## Results for crystals of space group P-62m: band gap, volume per atom and formation energy

This table holds calculated band gap, volume per atom and formation energy for 8 crystals of space group P-62m, obtained with LDA in GPAW. The mean atomic mass came from the formula, not from the calculations.

```
crystal  band gap (eV)  mean atomic mass (u)  volume per atom (Å³)  formation energy (eV/atom)
K5TeCl3            0.4                    48                 42.33                       -1.51
K5SeCl3            0.6                    42                 39.84                       -1.55
K5SCl3             0.7                    37                 38.44                       -1.58
CaCdSb             0.0                    91                 25.42                       -0.58
CaCdSn             0.0                    90                 24.39                       -0.58
NaCaP              1.3                    31                 21.34                       -0.86
ScAgGe             0.0                    75                 17.25                       -0.67
MnPdSi             0.0                    63                 13.17                       -0.35
```

For K5SCl3 0.7 eV, K5SeCl3 0.6 eV, K5TeCl3 0.4 eV, the band gap went down with each step down the group. As a tendency, crystals with a larger band gap showed a lower mean atomic mass.

Calculated with LDA, band gaps are usually somewhat smaller than in measurements.